# Density, volume per atom and net spin moment per atom of crystals that contain copper

The table below lists the density, volume per atom and net spin moment per atom of 12 crystals that contain copper, as calculated with PBEsol in SIESTA. The mean atomic mass is included for reference. It is derived from the formula, not from the calculations.

```
crystal        structure  density (g/cm³)  mean atomic mass (u)  volume per atom (Å³)  net moment per atom (μB)
Mn2AlInCd2Cu2       P4mm            8.164                    75                15.347                      0.78
Cs2CuO2           I4/mmm            4.838                    72                24.805                      0.20
Mn2CuAsSe4            Cm            5.076                    71                23.071                      0.00
Cr4AlCuS8          F-43m            3.865                    40                17.032                      0.85
CoCu5               C2/m            9.387                    63                11.105                      0.23
NiCu                Pmmn            9.378                    61                10.822                      0.13
TiCu           NiAs type            5.930                    56                15.600                      0.35
CuRh           CsCl type           10.997                    83                12.567                      0.41
MnIn4Cu             I422            8.152                    96                19.614                      0.42
CoCu2SnSe4            C2            5.796                    78                22.226                      0.00
LaMnCu2           P4/mmm            7.817                    80                17.044                      0.98
Co7Cu             P4/mmm            9.406                    60                10.506                      1.38
```

Cs2CuO2 shows the largest volume per atom in the table (24.805 Å³), while the smallest belongs to Co7Cu (10.506 Å³). In general, a larger volume per atom goes together with a lower density.

Compare CoCu2SnSe4 with Cr4AlCuS8. The volume per atom is larger for CoCu2SnSe4 (22.226 Å³, against 17.032 Å³), while the density of CoCu2SnSe4 is higher (5.796 g/cm³, against 3.865 g/cm³). Its atoms being heavier on average (78 u against 40 u), CoCu2SnSe4 is the denser of the two, even though its volume per atom is larger than that of Cr4AlCuS8. Although the volume per atom is almost equal for Cr4AlCuS8 (17.032 Å³) and LaMnCu2 (17.044 Å³), the density differs markedly, at 3.865 g/cm³ against 7.817 g/cm³.